The calculated Young's modulus, elastic constant C13, band gap and maximum zone-centre phonon frequency without LO shift of a set of crystals of space group P6_3mc

Using PBEsol in GPAW 26.7.0, we calculated the Young's modulus, elastic constant C13, band gap and maximum zone-centre phonon frequency without LO shift of 9 crystals of space group P6_3mc, and the results are collected in the table below. It is typical for band gaps from PBEsol to fall short of measured values.

```
crystal  Young's modulus (GPa)  C13 (GPa)  band gap (eV)  max. phonon at Γ, no LO shift (cm⁻¹)
MoSiC2                     265        125          0.000                                778.28
CaAlPO                     118         49          2.247                                779.63
ZnBeS2                     114         46          2.712                                619.84
CaAlBiO                     74         26          0.699                                749.34
LiTlGe                      52         20          0.000                                213.31
ZnHgSe2                     51         40          0.000                                227.08
LiMgSb                      43         16          0.968                                272.45
RbSnAs                      42         16          0.330                                211.09
CsSnAs                      40         16          0.373                                204.44
```

Where the maximum zone-centre phonon frequency without LO shift is higher, the Young's modulus is usually higher as well. One pair that breaks the pattern is LiMgSb and LiTlGe. Although LiMgSb has a higher maximum zone-centre phonon frequency without LO shift (272.45 cm⁻¹, compared with 213.31 cm⁻¹ for LiTlGe), its Young's modulus is lower (43 GPa, compared with 52 GPa). The maximum zone-centre phonon frequency without LO shift of MoSiC2 (778.28 cm⁻¹) is close to that of CaAlPO (779.63 cm⁻¹), but the Young's modulus is not: 265 GPa for MoSiC2, 118 GPa for CaAlPO.